Below are 13 crystals of space group Pm. For each, the mean nearest-neighbour distance and formation energy are given. The values come from r2SCAN calculations in VASP 6.6.1.

\begin{tabular}{lrr}
\hline
crystal & mean nearest-neighbour distance (Å) & formation energy (eV/atom) \\
\hline
Si3Sn2Pb3 & 2.60 & 0.2933 \\
Si2Sn & 2.44 & 0.1493 \\
BiSb2As5Te6 & 2.77 & -0.0004 \\
Al2In4B2Sb3As5 & 2.38 & -0.0912 \\
Al3GaC3 & 1.97 & -0.1043 \\
Mo2SiGe3 & 2.57 & -0.2112 \\
Cu3PS4 & 2.17 & -0.2605 \\
Ga6As4PN & 2.27 & -0.3764 \\
Ni3PdRu4Si4 & 2.36 & -0.4457 \\
ScAlIn4N6 & 2.22 & -0.4789 \\
HfRuN & 2.09 & -0.6630 \\
ZnAl2GeN4 & 1.87 & -0.9774 \\
HfTiN & 2.14 & -1.4243 \\
\hline
\end{tabular}

As a rule, the mean nearest-neighbour distance is larger where the formation energy is higher. The rule is not strict. An exception: Al3GaC3 has a higher formation energy than Ni3PdRu4Si4 (-0.1043 eV/atom against -0.4457 eV/atom). Its mean nearest-neighbour distance is smaller all the same (1.97 Å against 2.36 Å). Al2In4B2Sb3As5 and Mo2SiGe3 form a further exception. With -0.0912 eV/atom, Al2In4B2Sb3As5 has a higher formation energy than Mo2SiGe3 with -0.2112 eV/atom. But the mean nearest-neighbour distance of Al2In4B2Sb3As5 is smaller: 2.38 Å for Al2In4B2Sb3As5, 2.57 Å for Mo2SiGe3. For the 5 crystals that contain nitrogen, the formation energy averages -0.7840 eV/atom. The remaining crystals average -0.0838 eV/atom.

Whether each crystal can be made remains open. Some appear only on paper.